The table lists the gap between filled and empty levels and maximum atomic spin moment of 8 point defects in crystals that contain oxygen, which we calculate with HLE17 in VASP. We use crystal structures that were previously relaxed with HSE06.

| crystal | crystal structure | defect | gap between filled and empty levels (eV) | max. spin moment of an atom (μB) |
|---|---|---|---|---|
| In2O3 | R-3c | 25% Cu | 0.9 | 0.785 |
| NbInO4 | P2/c | P-doped, cell of 24 atoms | 1.6 | 0.437 |
| SiO2 | I-42d | Br-doped, cell of 24 atoms | 2.1 | 0.221 |
| SnO2 | Pbcn | Cd-doped, cell of 24 atoms | 0.1 | 0.297 |
| Sc2Si2O7 | C2/m | Mn-doped, cell of 33 atoms | 1.0 | 3.941 |
| MgAl2O4 | Cmcm | Cd-doped, cell of 70 atoms | 0.4 | 0.347 |
| Si2N2O | Cmc2_1 | Ir-doped, cell of 60 atoms | 1.1 | 0.580 |
| MgWO4 | P2/c | P-doped, cell of 24 atoms | 1.0 | 0.801 |

Of all crystals listed, Br-doped SiO2 shows the largest gap between filled and empty levels, at 2.1 eV, while Cd-doped SnO2 shows the smallest, at 0.1 eV. No consistent trend links the gap between filled and empty levels to the maximum atomic spin moment among the crystals listed. For the 3 crystals that contain silicon, we find a mean gap between filled and empty levels of 1.4 eV. The remaining crystals average 0.8 eV.